## Densities of states near the Fermi level of crystals of space group Pm from calculation

The following table reports calculated densities of states near the Fermi level for 8 crystals of space group Pm, obtained with PBE in Quantum ESPRESSO. Structural relaxation had been carried out separately with PBEsol before the properties were computed. The mean atomic mass is included for reference and is fixed by the formula, independent of the calculations.

\begin{tabular}{lrr}
\hline
crystal & mean atomic mass (u) & DOS within 0.2 eV of the Fermi level (states/eV per atom) \\
\hline
TiNiSiGe & 51.8 & 0.60 \\
Ni3PdSi3Ge & 54.9 & 0.28 \\
Co3PdSi3Ge & 55.0 & 0.34 \\
Zr3NiSi4 & 55.6 & 0.53 \\
ScNbNi2 & 63.8 & 0.73 \\
CoPtRu2Si4 & 71.1 & 0.29 \\
ZrNb2IrSi4 & 72.7 & 0.56 \\
NiPdPt2Si4 & 83.5 & 0.28 \\
\hline
\end{tabular}

The density of states near the Fermi level does not follow the mean atomic mass in any clear way across the table.